## Longitudinal speed of sound, density and maximum zone-centre phonon frequency without LO shift of crystals of four elements

Listed below are the longitudinal speed of sound, density and maximum zone-centre phonon frequency without LO shift of 9 crystals of four elements, as calculated with PET-OMat-S in UPET. The mean atomic mass is not a result of the calculations. It follows directly from the chemical formula.

| crystal | structure | mean atomic mass (u) | longitudinal speed of sound (km/s) | density (g/cm³) | max. phonon at Γ, no LO shift (cm⁻¹) |
|---|---|---|---|---|---|
| AlIn3BiAs3 | R3m | 100.6 | 3.53 | 5.5 | 270.5 |
| Mg5HgTe5S | Cm | 82.7 | 3.55 | 4.2 | 296.2 |
| AlIn7Sb2As6 | Pm | 95.2 | 3.88 | 5.2 | 314.3 |
| PtRuSiGe | Pm | 99.2 | 5.06 | 10.9 | 394.9 |
| CaFeSbF | P4/nmm | 59.2 | 4.87 | 5.4 | 423.4 |
| CoNi6PtSi8 | Pm | 51.9 | 6.15 | 6.9 | 432.1 |
| Fe2CoNiB2 | Fmm2 | 41.8 | 6.96 | 7.9 | 528.4 |
| Zn2CdHgO4 | P3m1 | 63.5 | 4.31 | 7.1 | 541.8 |
| MnIn2FeO6 | P-6m2 | 43.6 | 6.40 | 5.9 | 655.3 |

At the top end of the longitudinal speed of sound range stands Fe2CoNiB2 with 6.96 km/s. The bottom end is AlIn3BiAs3 with 3.53 km/s. A higher longitudinal speed of sound usually comes with a lower mean atomic mass in this table, with some exceptions. Not every pair follows this. PtRuSiGe has a higher longitudinal speed of sound than Mg5HgTe5S, 5.06 km/s against 3.55 km/s, yet its mean atomic mass is higher: 99.2 u against 82.7 u. Of the entries, 3 contain iron. Their mean longitudinal speed of sound is 6.08 km/s, while the remaining crystals average 4.41 km/s.